A survey of effective electron mass and band gap in crystals that contain magnesium

What follows is a table of 8 crystals that contain magnesium, each given with its effective electron mass and band gap. None of these figures was measured: they come from calculations with r2SCAN, carried out in the unnamed code. Relaxation of the crystal structures preceded these calculations and was carried out with PBE.

```
crystal	structure	electron mass (mₑ)	band gap (eV)
Mg4SnO5	R-3m	0.678	0.7
Mg6BiSbAs2	Ama2	0.137	0.8
Mg3ZnCd2Hg2Se8	Cm	0.125	1.2
Mg4HgO5	R-3m	0.463	1.6
MgZnCdO3	P3m1	0.226	1.6
Mg2Zn2Si4P3N5	P1	0.582	2.1
MgZnO2	Cm	0.289	2.4
Mg4ZnO5	R-3m	0.393	4.0
```

The band gap ranges from 0.7 eV for Mg4SnO5 to 4.0 eV for Mg4ZnO5. Knowing the band gap of one of these crystals says little about its effective electron mass.